# Calculated ionisation energy and electron affinity of films that contain strontium

For 7 films that contain strontium, the ionisation energy and electron affinity were calculated with the unnamed plane-wave code at the HSE06 level. The results are given in the table. The crystal structures had been relaxed beforehand with r2SCAN.

```
crystal           crystal structure    film  ionisation energy (eV)  electron affinity (eV)
Sr2As(100)                   I4/mmm   4.8 Å                    2.18                    2.11
Ba2Sr2P2O(100)               I4/mmm   9.6 Å                    2.46                    1.35
BaSrCa2Sb2O(100)               I4mm   9.6 Å                    2.73                    2.06
Sr2Ca2BiSbO(100)               I4mm   9.5 Å                    2.84                    2.42
BaSrSi4(110)                 C222_1  20.0 Å                    3.43                    3.15
SrCaCu2P2(11-20)              P-3m1   4.0 Å                    3.86                    2.30
Sr2FeCuSO3(100)              P4/nmm   7.7 Å                    4.02                    2.62
```

A tendency is observed for the ionisation energy to be higher where the electron affinity is larger. Not every pair fits. For Sr2As(100) the electron affinity is 2.11 eV and the ionisation energy is 2.18 eV. For Ba2Sr2P2O(100) they are 1.35 eV and 2.46 eV. The ionisation energy of Sr2As(100) is lower, although its electron affinity is larger. Of all entries, BaSrSi4(110) has the largest electron affinity and Ba2Sr2P2O(100) the smallest, with 3.15 eV and 1.35 eV respectively.